The table holds 19 crystals that contain arsenic with their c-axis lattice thermal conductivity at 300 K and formation energy, all calculated with PET-OMat-S using UPET.

| crystal | c-axis lattice thermal conductivity at 300 K (W/(m K)) | formation energy (eV/atom) |
|---|---|---|
| BAs (wurtzite) | 726 | 0.004 |
| B6As (R-3m) | 97 | −0.142 |
| Al6AsN5 (P31m) | 41 | −1.131 |
| Al3As2P (I-4m2) | 36 | −0.524 |
| Al2Ga2AsP3 (P3m1) | 35 | −0.476 |
| Al3AsP2 (P-4m2) | 27 | −0.574 |
| Ga3AsP2 (I-4m2) | 26 | −0.384 |
| Ga3AsP2 (P-4m2) | 22 | −0.384 |
| Al2GaAs2P (P3m1) | 22 | −0.471 |
| Al2In2AsP3 (P3m1) | 21 | −0.371 |
| AlGa2InAs4 (I-42m) | 15 | −0.335 |
| ZnSnAs2 (P-4m2) | 14 | −0.186 |
| Ga3B2As5 (R3m) | 13 | −0.011 |
| Al5InAs6 (P3m1) | 13 | −0.421 |
| Ga2SbAs (P3m1) | 9 | −0.200 |
| Al3GaIn2As6 (P3m1) | 8 | −0.344 |
| Cd2GeSnAs4 (I-4) | 5 | −0.099 |
| BaMg2AsP (P3m1) | 3 | −0.937 |
| BaLiAs (P-6m2) | 3 | −0.940 |

The formation energy does not follow the c-axis lattice thermal conductivity at 300 K in any obvious way here.